Shown below are 14 films that contain calcium with their electron affinity and ionisation energy. All values were calculated with PBE using SIESTA. The crystal structures had been relaxed with PBEsol before these calculations.

| crystal | crystal structure | film | electron affinity (eV) | ionisation energy (eV) |
|---|---|---|---|---|
| Ca3BN3(110) | P4/mmm | 12.5 Å | 1.4 | 2.3 |
| Ca2NCl(11-20) | R-3m | 9.0 Å | 0.9 | 2.2 |
| SrCaTi2O6(100) | I-42m | 5.4 Å | 2.1 | 5.4 |
| Ca3AsN(001) | Pnma | 13.3 Å | 0.3 | 1.2 |
| Ca2Sb(100) | I4/mmm | 4.7 Å | 1.2 | 1.7 |
| Sr2Ca2SiGe(100) | Pmn2_1 | 9.8 Å | 1.5 | 2.0 |
| CaMg2Sb2(0001) | P-3m1 | 22.4 Å | 2.4 | 3.6 |
| Ca3CdO4(110) | P4/mmm | 4.8 Å | 1.6 | 3.7 |
| CaMoO4(001) | I4_1/a | 5.7 Å | 3.6 | 7.1 |
| SrCaSi(001) | Pnma | 13.5 Å | 1.0 | 1.6 |
| CaMgSi(010) | Pnma | 4.4 Å | 1.9 | 1.9 |
| CaMgO2(10-10) | R-3m | 5.5 Å | 1.7 | 4.1 |
| CaAl2Si2(11-20) | P-3m1 | 4.1 Å | 3.4 | 4.1 |
| Ca4Sb2Se(11-20) | P-6m2 | 9.9 Å | 1.3 | 1.4 |

Among these crystals, the electron affinity is largest for CaMoO4(001) and smallest for Ca3AsN(001), at 3.6 eV and 0.3 eV respectively. On the whole, the electron affinity and the ionisation energy rise together: where the electron affinity is larger, the ionisation energy is mostly higher too. CaMgSi(010) and Ca3BN3(110) go against this tendency. The electron affinity of CaMgSi(010) is larger (1.9 eV against 1.4 eV), while its ionisation energy is lower: 1.9 eV against 2.3 eV. Taking the 3 crystals that contain nitrogen as a group, their mean electron affinity is 0.9 eV. The remaining crystals average 2.0 eV.